## Density, band gap and mean nearest-neighbour distance of crystals of space group C2/m

The values of density, band gap and mean nearest-neighbour distance below were calculated, not measured. They cover 8 crystals of space group C2/m and were obtained with GAM in VASP.

```
crystal     density (g/cm³)  band gap (eV)  mean nearest-neighbour distance (Å)
Sc2O3                  3.67           3.79                                 2.05
PdPt3Si8               8.24           0.00                                 2.36
AlWO4                  7.46           1.18                                 1.92
Ni3Sn4                 8.43           0.00                                 2.61
In2Ge2O7               5.42           1.87                                 1.83
Sc2S3                  2.83           1.38                                 2.52
Ca2Mg4TeS5             2.99           1.59                                 2.67
Sc2Se3                 4.23           0.89                                 2.67
```

On the whole, the density drops as the band gap rises. The tendency does not hold for Sc2O3 and Sc2S3. Sc2O3 has a larger band gap (3.79 eV vs. 1.38 eV). Its density is nonetheless higher (3.67 g/cm³ vs. 2.83 g/cm³). The mean density is 3.58 g/cm³ among the 3 crystals that contain scandium. It is 6.51 g/cm³ among the others. For the density, Sc2S3 marks the low end of the table and Ni3Sn4 the high end.